### Computed formation energy, volume per atom and density of crystals of three elements

Listed here are 9 crystals of three elements with their formation energy, volume per atom and density. These are calculated values, obtained with PBE in CP2K 2026.2, not measurements. Unlike the other columns, the mean atomic mass was not calculated but simply taken from the formula.

| crystal | formation energy (eV/atom) | mean atomic mass (u) | volume per atom (Å³) | density (g/cm³) |
|---|---|---|---|---|
| NiIrGe (P6_3/mmc) | −0.07 | 107.85 | 13.821 | 12.957 |
| HfPbO3 (P4mm) | −2.62 | 86.74 | 14.407 | 9.997 |
| WSnC2 (P3m1) | 0.88 | 81.64 | 14.955 | 9.065 |
| HfAlNi6 (P4/mmm) | −0.48 | 69.70 | 12.110 | 9.558 |
| TiAlRu2 (Heusler) | −0.74 | 69.25 | 14.189 | 8.104 |
| HfTiB2 (Pmc2_1) | −0.83 | 61.99 | 11.853 | 8.685 |
| Ti2SiGe (P4/mmm) | −0.48 | 49.11 | 15.322 | 5.323 |
| ZrTi4N5 (Immm) | −1.75 | 35.27 | 10.145 | 5.774 |
| HfSi3O8 (R3m) | −2.76 | 32.56 | 19.986 | 2.705 |

Broadly, the density follows the mean atomic mass: a higher mean atomic mass mostly goes with a higher density. WSnC2 and HfAlNi6 show an exception. The mean atomic mass is higher for WSnC2 (81.64 u, against 69.70 u for HfAlNi6), yet the density of WSnC2 is lower: 9.065 g/cm³ against 9.558 g/cm³.

For WSnC2, the heavier atoms would by themselves give a higher density than for HfAlNi6. Its atoms, however, take up more room (14.955 Å³ per atom against 12.110 Å³), and this is what makes WSnC2 the less dense of the two. The density ranges from 2.705 g/cm³ for HfSi3O8 to 12.957 g/cm³ for NiIrGe.